## A table of band gap and mean nearest-neighbour distance for films with (11-20) faces that contain nitrogen

The following table gives calculated values for the band gap and mean nearest-neighbour distance of 15 films with (11-20) faces that contain nitrogen. The calculations were carried out in GPAW with PBEsol.

| crystal | crystal structure | film | band gap (eV) | mean nearest-neighbour distance (Å) |
|---|---|---|---|---|
| Sr4Ca6N5(11-20) | – | 9 Å, Sr at the surface | 0.00 | 2.3125 |
| Sc5In5As4N6(11-20) | – | 8 Å, As at the surface | 0.00 | 2.2750 |
| AlIn2P2N(11-20) | P3m1 | 5.8 Å | 0.64 | 2.2309 |
| Ca6Mg4N5(11-20) | – | 9 Å, Mg at the surface | 0.00 | 2.1469 |
| NbN(11-20) | WC type | 7.3 Å | 0.00 | 2.1274 |
| TaWN2(11-20) | P-6m2 | 5.8 Å | 0.00 | 2.0796 |
| HgSnN2(11-20) | P3m1 | 3.5 Å | 0.00 | 2.0635 |
| YAlN2(11-20) | R-3m | 4.8 Å | 0.33 | 2.0570 |
| Al2PN(11-20) | R3m | 8.6 Å | 0.61 | 1.9881 |
| MgSnN2(11-20) | R3m | 3.4 Å | 1.21 | 1.9498 |
| ZnSnN2(11-20) | P3m1 | 3.4 Å | 0.86 | 1.9264 |
| InAlN2(11-20) | P3m1 | 9.9 Å | 1.03 | 1.9245 |
| AlBSbN(11-20) | P3m1 | 6.8 Å | 0.37 | 1.7710 |
| B2PN(11-20) | P3m1 | 7.2 Å | 0.93 | 1.6234 |
| ScBN2(11-20) | P3m1 | 6.1 Å | 1.22 | 1.6133 |

In most cases, a crystal whose band gap is larger has a mean nearest-neighbour distance that is smaller. The trend does not hold for AlIn2P2N(11-20) and HgSnN2(11-20). Although the band gap of AlIn2P2N(11-20) is larger (0.64 eV compared with 0.00 eV), its mean nearest-neighbour distance of 2.2309 Å is larger than the 2.0635 Å of HgSnN2(11-20).